The table below lists the defect formation energy, maximum shift of a host atom and density of states near the Fermi level of 14 hydrogen interstitials, all calculated with PBEsol in VASP.

```
crystal   crystal structure                                                                      defect  defect formation energy (eV)  max. shift of a host atom (Å)  DOS within 0.4 eV of the Fermi level (states/eV per atom)
ScTaB4                 Pmmm                                            H interstitial, cell of 25 atoms                          1.30                            0.0                                                      0.139
Al3Rh            Cu3Au type                                            H interstitial, cell of 33 atoms                          0.97                            0.0                                                      0.328
CoNiSi4                Pmmn                                            H interstitial, cell of 25 atoms                          0.90                            0.1                                                      0.158
Al3CuRu                I4mm                                            H interstitial, cell of 26 atoms                          0.57                            0.3                                                      0.330
PdBi              NiAs type                                            H interstitial, cell of 33 atoms                          0.52                            0.2                                                      0.459
MgAl2Cu                Cmcm                                            H interstitial, cell of 33 atoms                          0.39                            0.1                                                      0.261
ZrAl6W                 C2/m     H interstitial, +1% biaxial strain in the (001) plane, cell of 25 atoms                          0.32                            0.1                                                      0.318
SrPd2Ge2             I4/mmm                                            H interstitial, cell of 26 atoms                          0.27                            0.1                                                      0.513
IrO2               P4_2/mnm  H interstitial, +0.75% biaxial strain in the (001) plane, cell of 25 atoms                          0.05                            0.3                                                      0.445
Fe                      fcc                                            H interstitial, cell of 28 atoms                         -0.10                            0.0                                                      1.558
Ti2AlCu              P4/mmm                                            H interstitial, cell of 33 atoms                         -0.42                            0.1                                                      0.901
Zr                      fcc                                            H interstitial, cell of 28 atoms                         -0.76                            0.0                                                      1.356
Ti                      fcc                                            H interstitial, cell of 28 atoms                         -0.82                            0.0                                                      1.571
La2Sb                I4/mmm                                            H interstitial, cell of 31 atoms                         -0.85                            0.1                                                      1.065
```

Crystals with a higher density of states near the Fermi level tend to have a lower defect formation energy, although the trend is not without exceptions. The trend does not hold for the H interstitial in Al3Rh and the H interstitial in MgAl2Cu. With 0.328 states/eV per atom, the H interstitial in Al3Rh has the higher density of states near the Fermi level (against 0.261 states/eV per atom for the H interstitial in MgAl2Cu), but its defect formation energy is higher: 0.97 eV against 0.39 eV. The highest density of states near the Fermi level in the table belongs to the H interstitial in Ti (1.571 states/eV per atom), the lowest to the H interstitial in ScTaB4 (0.139 states/eV per atom).

All defects are taken to be neutral. Their energies are given for atoms exchanged with the pure elements.